### Calculated Young's modulus, volume per atom, minimum optical phonon frequency and maximum zone-centre phonon frequency without LO shift for crystals that contain scandium

For 11 crystals that contain scandium, the Young's modulus, volume per atom, minimum optical phonon frequency and maximum zone-centre phonon frequency without LO shift were obtained from PET-OMAD-S calculations carried out in UPET, and the results are compiled below.

| crystal | structure | Young's modulus (GPa) | volume per atom (Å³) | min. optical phonon at Γ (cm⁻¹) | max. phonon at Γ, no LO shift (cm⁻¹) |
|---|---|---|---|---|---|
| YSc4N5 | R-3m | 368.14 | 11.751 | 116.3 | 643 |
| Sc7InN8 | C2/m | 348.92 | 11.316 | 142.7 | 624 |
| Sc7InN8 | Cmmm | 345.20 | 11.317 | 120.9 | 630 |
| YScN2 | C2 | 316.16 | 12.746 | 149.1 | 616 |
| ScCo2Si2 | I4/mmm | 237.44 | 13.234 | 196.7 | 493 |
| ScHfTi2Si4 | Pm | 213.15 | 15.774 | 140.0 | 430 |
| Sc2Si2O7 | C2/m | 183.32 | 11.478 | 133.9 | 1128 |
| ScNi2Sn | Heusler | 144.03 | 14.705 | 108.6 | 247 |
| Sc2Ru2SiGe | Pmn2_1 | 126.68 | 16.008 | 101.2 | 367 |
| ScIn2N3 | P3m1 | 125.88 | 15.049 | 68.8 | 606 |
| ScH2Cl | P6/mmm | 79.36 | 13.058 | 26.3 | 1346 |

- The upper end of the volume per atom range is occupied by Sc2Ru2SiGe (16.008 Å³) and the lower end by Sc7InN8 (C2/m) (11.316 Å³).
- As a general tendency, crystals whose volume per atom is larger have a lower maximum zone-centre phonon frequency without LO shift.
- This tendency is not followed by ScH2Cl and Sc7InN8 (C2/m). Although the volume per atom of ScH2Cl is larger (13.058 Å³ against 11.316 Å³), its maximum zone-centre phonon frequency without LO shift of 1346 cm⁻¹ is higher than the 624 cm⁻¹ of Sc7InN8 (C2/m).
- Similar volumes per atom are obtained for ScCo2Si2 and ScH2Cl (13.234 Å³ against 13.058 Å³), whereas their maximum zone-centre phonon frequencies without LO shift are clearly distinct (493 cm⁻¹ against 1346 cm⁻¹).